# Net spin moment per atom, density of states near the Fermi level and degree of spin polarisation near the Fermi level of crystals of space group Cmmm

The table lists the net spin moment per atom, density of states near the Fermi level and degree of spin polarisation near the Fermi level of 10 crystals of space group Cmmm, calculated with r2SCAN+rVV10 in VASP. The crystal structures used here had been relaxed beforehand with PBEsol. The mean atomic mass is not a calculated result but follows directly from the chemical formula.

```
crystal    net moment per atom (μB)  DOS within 0.2 eV of the Fermi level (states/eV per atom)  degree of spin polarisation (%)  mean atomic mass (u)
Mn2AlB2                        0.18                                                      0.315                               54                 31.70
HfTi2CrN4                      0.21                                                      0.425                                4                 47.78
NbVSe4                         0.29                                                      0.519                               55                 76.62
AlFe2B2                        0.59                                                      0.174                               37                 32.06
CrCu5                          0.67                                                      0.402                                5                 61.62
CrNi5                          0.77                                                      1.023                                2                 57.58
CoCu                           0.89                                                      0.631                               57                 61.24
Co2NiPt                        1.24                                                      0.750                               62                 92.91
Mn3Zn2Au                       1.87                                                      0.434                               25                 82.09
Fe2CoRh                        2.24                                                      0.646                               63                 68.38
```

The net spin moment per atom ranges from 0.18 μB for Mn2AlB2 to 2.24 μB for Fe2CoRh. Crystals with a higher mean atomic mass tend to have a larger net spin moment per atom as well. One deviation is found for NbVSe4 and CrNi5. The mean atomic mass is 76.62 u for NbVSe4 and 57.58 u for CrNi5, while the net spin moment per atom is 0.29 μB and 0.77 μB, so the net spin moment per atom of NbVSe4 is smaller despite its higher mean atomic mass. A mean net spin moment per atom of 1.46 μB is obtained for the 3 crystals that contain cobalt, compared with 0.65 μB for the others.